## Crystals of space group P2/m that contain palladium: Young's modulus, bulk modulus and formation energy

For this report I calculated the Young's modulus, bulk modulus and formation energy of 9 crystals of space group P2/m that contain palladium, using PET-OMat-S in UPET 0.3.1, and the results are gathered in the table below.

```
crystal       Young's modulus (GPa)  bulk modulus (GPa)  formation energy (eV/atom)
NiPdTe2Se2                    60.34               52.66                     −0.2802
CdAuPdPt                     106.24              143.71                     −0.1992
Fe3Cu4Pd3Pt2                 147.32              154.73                     −0.0781
FeNiPd2                      217.65              121.08                     −0.0061
CuAuPd                        95.09              146.25                     −0.0790
Au3PdSn4                      43.54               71.04                     −0.2785
In6CoCu2Pd3                   96.62               88.77                     −0.2451
Co3Ni4Pd                     228.10              182.91                      0.0229
MnFe2Pd3                     170.13              132.98                     −0.1009
```

On the whole, crystals with a higher Young's modulus also have a higher formation energy, although the pattern is not perfect. One exception concerns CdAuPdPt and CuAuPd. The Young's modulus is higher for CdAuPdPt (106.24 GPa) than for CuAuPd (95.09 GPa), while the formation energy of CdAuPdPt, at −0.1992 eV/atom, is lower than that of CuAuPd, at −0.0790 eV/atom. The Young's modulus is highest for Co3Ni4Pd, at 228.10 GPa, and lowest for Au3PdSn4, at 43.54 GPa. CuAuPd (Young's modulus 95.09 GPa) and In6CoCu2Pd3 (Young's modulus 96.62 GPa) are nearly identical in Young's modulus but not in formation energy, which is −0.0790 eV/atom and −0.2451 eV/atom respectively. The 3 crystals that contain iron have a mean Young's modulus of 178.37 GPa, whereas the others have a mean of 104.99 GPa.